## A comparison of sheets that contain antimony by band gap and mean nearest-neighbour distance

This table contains 16 sheets that contain antimony together with their band gap and mean nearest-neighbour distance. None of the values were taken from elsewhere, since I calculated all of them with PBEsol in VASP 6.6.1.

```
crystal        band gap (eV)  mean nearest-neighbour distance (Å)
BiSbI6                   2.3                                3.021
In3Sb3Te6Se2S            0.5                                2.846
Sb2As2Te5Se              0.3                                2.820
InSb3TeSe4S              0.5                                2.772
SnBiSbS4                 0.6                                2.756
MnBiSbSe4                0.3                                2.745
SbAsSe3                  0.6                                2.719
InSb3TeSe3S2             0.7                                2.718
InSb3Se3S3               0.7                                2.690
TaSbSe4                  0.0                                2.611
ScInSb2S6                0.8                                2.566
Sb4SeS5                  1.2                                2.514
Ga2Sb2Te3S3              0.4                                2.454
Ga3Sb2N                  0.0                                2.079
Sb2AsPO8                 3.4                                1.691
B2SbN                    0.2                                1.651
```

At the top of the range for mean nearest-neighbour distance is BiSbI6 with 3.021 Å, and at the bottom is B2SbN with 1.651 Å. For these crystals, knowing the band gap does not tell me much about the mean nearest-neighbour distance.